Crystals that contain palladium: calculated density, Fermi velocity and mean nearest-neighbour distance

Using SIESTA 5.4.2 at the vdW-DF-C09 level, the density, Fermi velocity and mean nearest-neighbour distance were computed for 10 crystals that contain palladium, and the table below reports them.

| crystal | density (g/cm³) | mean Fermi velocity (×10⁵ m/s) | mean nearest-neighbour distance (Å) |
|---|---|---|---|
| PdSi2 (fluorite) | 5.503 | 8.298 | 2.5163 |
| PdP2 (I4/mmm) | 6.220 | 5.357 | 2.5262 |
| TiPd (CsCl type) | 8.320 | 3.688 | 2.7145 |
| PdAs2 (I4/mmm) | 7.975 | 7.631 | 2.7171 |
| NiPdBi2 (P-3m1) | 11.520 | 6.394 | 2.7318 |
| PdSb (NiAs type) | 9.158 | 7.878 | 2.7627 |
| PdTe (NiAs type) | 9.010 | 5.918 | 2.8050 |
| PdBi (NiAs type) | 11.598 | 8.482 | 2.8489 |
| InAu2Pd (P4/mmm) | 14.703 | 7.108 | 2.8823 |
| PdPb2 (I4/mmm) | 12.062 | 8.001 | 2.9656 |

- As a broad tendency, the crystals with a larger mean nearest-neighbour distance are also the ones with a higher density, though not in every case.
- One exception is PdTe compared with NiPdBi2. Although the mean nearest-neighbour distance of PdTe is larger, at 2.8050 Å against 2.7318 Å, its density of 9.010 g/cm³ is lower than the 11.520 g/cm³ of NiPdBi2.
- Of the crystals in the table, InAu2Pd has the highest density, at 14.703 g/cm³, and PdSi2 the lowest density, at 5.503 g/cm³.